Change in volume per atom, distance to the site's neighbours and density of states near the Fermi level of point defects in crystals that contain aluminium

For 12 point defects in crystals that contain aluminium we calculated the change in volume per atom, distance to the site's neighbours and density of states near the Fermi level with r2SCAN+SOC, using the unnamed code, and collected the results in the table below.

```
crystal,crystal structure,defect,change in volume (%),mean distance to neighbours (Å),DOS within 0.4 eV of the Fermi level (states/eV per atom)
Al4PN3,P3m1,"S-doped, cell of 32 atoms",-0.13,2.294,0.11
VAl3,I4/mmm,20% Ta,1.81,2.780,0.19
TaAl3,I4/mmm,"Sc-doped, cell of 36 atoms",1.12,2.843,0.21
Al5Mo,R-3c,"W-doped, cell of 48 atoms",-0.03,2.772,0.24
AlPd,P2_13,"Ga-doped, cell of 32 atoms",0.12,2.617,0.26
Al2Cu,I4/mcm,25% Ir,2.44,2.543,0.36
Al6Ni3PtRu2,P4/mmm,4.17% Ge,0.29,2.738,0.37
Sc2AlSi2,P4/mbm,"Ge-doped, cell of 30 atoms",0.11,2.659,0.40
Ba3Al3Ga2,P6_3/mmc,"In-doped, cell of 32 atoms",1.27,2.855,0.40
Al,I4/mmm,6.25% Ru,-2.92,2.759,0.42
ScAl2,cubic Laves,"Hf-doped, cell of 24 atoms",-0.78,3.144,0.46
AlRu,CsCl type,"W-doped, cell of 32 atoms",0.78,2.590,0.67
```

Within this set, there is no clear link between density of states near the Fermi level and distance to the site's neighbours. The distance to the site's neighbours ranges from 2.294 Å for S-doped Al4PN3 to 3.144 Å for Hf-doped ScAl2.